## Crystals of three elements compared by extinction coefficient at 193 nm and onset of strong absorption

The rows hold 13 crystals of three elements. Their extinction coefficient at 193 nm and onset of strong absorption are calculated values, obtained with r2SCAN (shifted to the DD-r2SCANH gap) in VASP 6.6.1. The mean atomic mass is not a calculated result. It follows from the formula.

| crystal | structure | mean atomic mass (u) | extinction coefficient at 193 nm | onset of absorption above 10 per μm (eV) |
|---|---|---|---|---|
| MgSiO3 | Cmcm | 20 | 0.00 | 9.85 |
| NaCdF3 | cubic perovskite | 38 | 0.00 | 9.90 |
| SrTiO3 | cubic perovskite | 37 | 1.55 | 4.28 |
| CsCdF3 | cubic perovskite | 60 | 0.00 | 9.54 |
| SrBi2O6 | P-31m | 67 | 0.52 | 4.18 |
| CdGeP2 | I-42d | 62 | 2.59 | 2.47 |
| Bi2TeO6 | Cmce | 71 | 0.87 | 4.43 |
| SiSn6O8 | F-43m | 58 | 1.71 | 4.12 |
| SiGe6O8 | F-43m | 39 | 0.88 | 5.06 |
| KCdF3 | cubic perovskite | 42 | 0.00 | 10.17 |
| RbCdF3 | cubic perovskite | 51 | 0.00 | 9.97 |
| CaTiO3 | cubic perovskite | 27 | 1.79 | 4.45 |
| SiPb6O8 | F-43m | 93 | 1.82 | 4.61 |

Down one group of the periodic table: SiGe6O8 0.88, SiSn6O8 1.71, SiPb6O8 1.82. The extinction coefficient at 193 nm rises at each step. Sort the rows by onset of strong absorption, and the extinction coefficient at 193 nm mostly falls. One exception is SiPb6O8. Its onset of strong absorption is higher than that of SrBi2O6, 4.61 eV against 4.18 eV. Yet its extinction coefficient at 193 nm is higher, 1.82 against 0.52. CaTiO3 and SrTiO3 likewise go against the tendency. With 4.45 eV, CaTiO3 has the higher onset of strong absorption of the two. SrTiO3 has 4.28 eV. Yet the extinction coefficient at 193 nm of CaTiO3, 1.79, is higher than that of SrTiO3, 1.55. The crystals that contain fluorine, 4 of them, have a mean extinction coefficient at 193 nm of 0.00. For those that do not, it is 1.30. SrBi2O6 and SiSn6O8 match in onset of strong absorption (4.18 eV, 4.12 eV) but not in extinction coefficient at 193 nm (0.52, 1.71).